## Films with (0001) faces compared by ionisation energy, mean nearest-neighbour distance, band gap and electron affinity

We start from 11 films with (0001) faces. For each of them the table gives the ionisation energy, mean nearest-neighbour distance, band gap and electron affinity, calculated at the PBE level with VASP 6.6.1.

| crystal | crystal structure | film | ionisation energy (eV) | mean nearest-neighbour distance (Å) | band gap (eV) | electron affinity (eV) |
|---|---|---|---|---|---|---|
| YAl2GaO6(0001) | – | 9 Å, Y at the surface | 2.2 | 1.90 | 1.141 | 1.1 |
| ScAl2GaO6(0001) | – | 9 Å, Sc at the surface | 3.7 | 1.89 | 2.430 | 1.3 |
| CaMg2Bi2(0001) | P-3m1 | 22.8 Å | 3.7 | 3.00 | 0.460 | 3.3 |
| Rh2S3(0001) | – | 8 Å, Rh at the surface | 5.1 | 2.28 | 0.209 | 4.9 |
| AlN(0001) | P6_3/mmc | 12.6 Å | 5.3 | 1.91 | 3.259 | 2.0 |
| MgO(0001) | – | 11 Å, Mg at the surface | 5.5 | 2.03 | 3.312 | 2.2 |
| Sn3N4(0001) | P6_3/m | 6.9 Å | 5.8 | 2.02 | 0.261 | 5.5 |
| Al2O3(0001) | R-3c | 13.1 Å | 6.5 | 1.83 | 4.737 | 1.7 |
| Lu2O3(0001) | P-3m1 | 5.8 Å | 6.6 | 2.23 | 3.606 | 3.0 |
| LiTaO3(0001) | R-3 | 19.3 Å | 6.7 | 1.96 | 4.415 | 2.3 |
| LaCl3(0001) | – | 9 Å, Cl at the surface | 7.2 | 2.81 | 3.648 | 3.6 |

No crystal in the table exceeds Sn3N4(0001) in electron affinity (5.5 eV), and none falls below YAl2GaO6(0001) (1.1 eV). Compare the mean nearest-neighbour distance with the electron affinity: where one is larger, the other is usually larger too.

A counterexample is found in CaMg2Bi2(0001) and Sn3N4(0001): 3.00 Å against 2.02 Å in mean nearest-neighbour distance, so CaMg2Bi2(0001) has the larger mean nearest-neighbour distance, but 3.3 eV against 5.5 eV in electron affinity, so its electron affinity is smaller. Averaged over the 4 crystals that contain aluminium, the electron affinity is 1.5 eV. For the remaining crystals the average is 3.5 eV. With a mean nearest-neighbour distance of 2.03 Å and 2.02 Å, MgO(0001) and Sn3N4(0001) are almost alike in this respect. Their electron affinity is not: 2.2 eV against 5.5 eV.